**Calculated formation energy and effective hole mass for crystals that contain aluminium**

The table below lists the formation energy and effective hole mass of 13 crystals that contain aluminium, all calculated with PBE in the unnamed plane-wave code.

```
crystal	formation energy (eV/atom)	hole mass (mₑ)
AlIn3As2P2 (Amm2)	-0.297	0.087
Al5BiSb4 (I-4m2)	-0.123	0.128
Al3GaSbAs2P (Cm)	-0.374	0.181
Al6As5P (P31m)	-0.508	0.300
Sc6Al3GaN10 (Amm2)	-1.371	0.326
Al5AsP4 (R3m)	-0.602	0.365
Al2CuAgSe4 (Pc)	-0.612	0.397
YSc3AlGaN6 (C2)	-1.305	0.488
Al3InN4 (P3m1)	-0.906	0.710
YScAl2O6 (P-3m1)	-3.212	1.198
ZnAl6SiN8 (Pm)	-1.203	1.230
La2ScAlO6 (P-6m2)	-3.251	2.365
Mg6Al3GaO12 (Cm)	-2.580	2.389
```

A quick scan shows that the formation energy ranges from −3.251 eV/atom for La2ScAlO6 up to −0.123 eV/atom for Al5BiSb4. As a general pattern, the formation energy tends to be lower where the effective hole mass is larger. Some crystals may not follow it. Exceptions do occur, such as Al3InN4 compared with Sc6Al3GaN10. With 0.710 mₑ against 0.326 mₑ, Al3InN4 has the larger effective hole mass, but its formation energy (−0.906 eV/atom) is higher than that of Sc6Al3GaN10 (−1.371 eV/atom). If we average separately, the 3 crystals that contain oxygen reach a mean formation energy of −3.014 eV/atom, and the rest reach −0.730 eV/atom.